## Calculated maximum zone-centre phonon frequency without LO shift and volume per atom for crystals that contain carbon

Below are the maximum zone-centre phonon frequency without LO shift and volume per atom of 7 crystals that contain carbon. They were calculated with CP2K 2026.2, using PBE.

```
crystal	structure	max. phonon at Γ, no LO shift (cm⁻¹)	volume per atom (Å³)
Ta3NbC4	Pm-3m	603.6	11.1
NbC	WC type	480.0	11.7
Zr2CN	P4/mmm	505.4	12.5
TaC	zinc blende	623.2	14.0
Sr2SiCO6	R32	1347.3	16.1
ZnGeCS	Pmm2	661.9	16.2
SiSnC	Cm	884.3	18.8
```

At 18.8 Å³, SiSnC showed the largest volume per atom of the table. Ta3NbC4 showed the smallest volume per atom, at 11.1 Å³. Crystals with a larger volume per atom mostly had a higher maximum zone-centre phonon frequency without LO shift as well. NbC was an exception when compared with Ta3NbC4. Its volume per atom was larger, 11.7 Å³ against 11.1 Å³, and yet its maximum zone-centre phonon frequency without LO shift was lower, 480.0 cm⁻¹ against 603.6 cm⁻¹. A similar volume per atom did not mean a similar maximum zone-centre phonon frequency without LO shift: Sr2SiCO6 and ZnGeCS had 16.1 Å³ and 16.2 Å³, yet 1347.3 cm⁻¹ and 661.9 cm⁻¹.